The elastic constant C33, Poisson's ratio and mean nearest-neighbour distance of 9 crystals that contain lanthanum, calculated at the LDA level with CP2K, are listed in the table.

| crystal | C33 (GPa) | Poisson's ratio | mean nearest-neighbour distance (Å) |
|---|---|---|---|
| La2Se3 (R-3m) | 30 | 0.34 | 2.9121 |
| La2GeI2 (R-3m) | 32 | 0.26 | 3.1209 |
| LaYS3 (P3m1) | 71 | 0.37 | 2.7417 |
| LaAlGa (P-6m2) | 98 | 0.20 | 2.7532 |
| CsLaTe2 (R-3m) | 52 | 0.27 | 3.3364 |
| LaYGeI2 (R3m) | 35 | 0.25 | 3.0212 |
| La2SnPbO6 (R-3) | 123 | 0.32 | 2.1538 |
| LaSc2S4I (P4/mmm) | 77 | 0.38 | 2.5620 |
| La2GeBr2 (R-3m) | 33 | 0.27 | 3.0313 |

A larger mean nearest-neighbour distance is generally accompanied by a lower elastic constant C33, although the trend is not strict. This tendency is not followed by CsLaTe2 and La2Se3. Although the mean nearest-neighbour distance of CsLaTe2 is larger (3.3364 Å against 2.9121 Å), its elastic constant C33 of 52 GPa is higher than the 30 GPa of La2Se3.